The following table gives calculated values of the work function, density of states near the Fermi level and maximum atomic spin moment for 9 films that contain silicon. All calculations were carried out with r2SCAN in VASP 6.6.1. The atomic positions and cells had been relaxed with PBE before the present calculations were made.

| crystal | crystal structure | film | work function (eV) | DOS within 0.2 eV of the Fermi level (states/eV per atom) | max. spin moment of an atom (μB) |
|---|---|---|---|---|---|
| NiMoSi(110) | half-Heusler | 9.9 Å | 4.9 | 0.76 | 1.3 |
| VSi2(0001) | P6_422 | 6.4 Å | 4.1 | 0.35 | 1.4 |
| CoMoSi(110) | half-Heusler | 5.9 Å | 4.8 | 0.53 | 0.0 |
| La2Ni2SiC3(010) | – | 9 Å, Si at the surface | 4.2 | 0.37 | 0.1 |
| FeRu2Si(110) | Heusler | 6.3 Å | 4.6 | 0.71 | 3.3 |
| Fe2SiGe(100) | P2_1 | 4.6 Å | 4.6 | 0.60 | 2.5 |
| PrAg2Si2(100) | I4/mmm | 4.2 Å | 3.8 | 0.88 | 2.1 |
| LaMnSi2(001) | Cmcm | 4.0 Å | 3.4 | 0.48 | 3.7 |
| YTiSi(100) | P4/nmm | 4.0 Å | 3.2 | 0.56 | 0.9 |

Between the work function and the maximum atomic spin moment, no clear relation could be made out for these crystals. The largest maximum atomic spin moment in the table was that of LaMnSi2(001), 3.7 μB, and the smallest was that of CoMoSi(110), 0.0 μB.